## Crystals of space group P-3m1: effective hole mass and minimum optical phonon frequency

Below are the effective hole mass and minimum optical phonon frequency of 8 crystals of space group P-3m1, as calculated using LDA in VASP.

\begin{tabular}{lrr}
\hline
crystal & hole mass (mₑ) & min. optical phonon at Γ (cm⁻¹) \\
\hline
Ca2MgO3 & 0.9 & 172.14 \\
Ca5ZnO6 & 0.9 & 71.20 \\
BaCa2Sb2 & 0.5 & 72.95 \\
Ca2ZnO3 & 0.8 & 105.09 \\
Sr2CaF6 & 2.9 & 84.17 \\
Sc2InN3 & 0.4 & 123.62 \\
Mg5ZnO6 & 1.7 & 100.84 \\
Mg2ZnO3 & 1.1 & 148.46 \\
\hline
\end{tabular}

For minimum optical phonon frequency, the extremes are Ca2MgO3 at 172.14 cm⁻¹ and Ca5ZnO6 at 71.20 cm⁻¹, the former being the highest and the latter the lowest in the table. For this set of crystals, knowing the effective hole mass gives little guide to the minimum optical phonon frequency.